## Calculated densities of states near the Fermi level of crystals of space group Cm that contain nitrogen

For 6 crystals of space group Cm that contain nitrogen, the densities of states near the Fermi level were calculated with optB88-vdW in CP2K 2026.2 and are given below. The structures used here come from an earlier relaxation with r2SCAN. Unlike the other columns, the mean atomic mass does not come from the calculations but from the formula.

```
crystal   mean atomic mass (u)  DOS within 0.2 eV of the Fermi level (states/eV per atom)
TaNb2N3                   68.1                                                        0.1
TaV2N3                    54.1                                                        0.1
TaW3C2N2                  98.1                                                        0.2
TaW2N3                    98.4                                                        0.4
Hf2TaN3                   96.7                                                        0.5
Ti2TaN3                   53.1                                                        0.7
```

The mean atomic mass does not follow the density of states near the Fermi level in any clear way.